Using vdW-DF-cx in Quantum ESPRESSO, we calculated the minimum direct gaps of 11 crystals that contain oxygen, and the results are collected in the table below. Each structure had first been relaxed with PBEsol, a separate method from that used for the calculations themselves. The mean atomic mass in the table is not a calculated result, but follows directly from each formula.

```
crystal    structure  minimum direct gap (eV)  mean atomic mass (u)
GaBO3           R-3c                    4.169                    26
MgZnO2          R-3m                    2.986                    30
Li2TaNbO6         R3                    3.571                    38
HfTiO4            Pc                    2.509                    48
W3MoO12         I4mm                    0.396                    52
AlAsO4        P3_121                    4.185                    28
GeO2            Pa-3                    1.139                    35
Bi2SeO2       I4/mmm                    1.471                   106
Ba2TiSnO6     P4/mmm                    2.118                    54
K2CaC2O6        R-3m                    4.548                    22
MgTiO3          R-3c                    2.446                    24
```

As a loose trend, the minimum direct gap is smaller in those crystals whose mean atomic mass is higher. The comparison of Li2TaNbO6 with MgTiO3 goes against the trend. With 38 u to 24 u, Li2TaNbO6 has the higher mean atomic mass, but with 3.571 eV to 2.446 eV, its minimum direct gap is the larger of the two. Of all the crystals here, K2CaC2O6 has the largest minimum direct gap, at 4.548 eV, and W3MoO12 the smallest minimum direct gap, at 0.396 eV.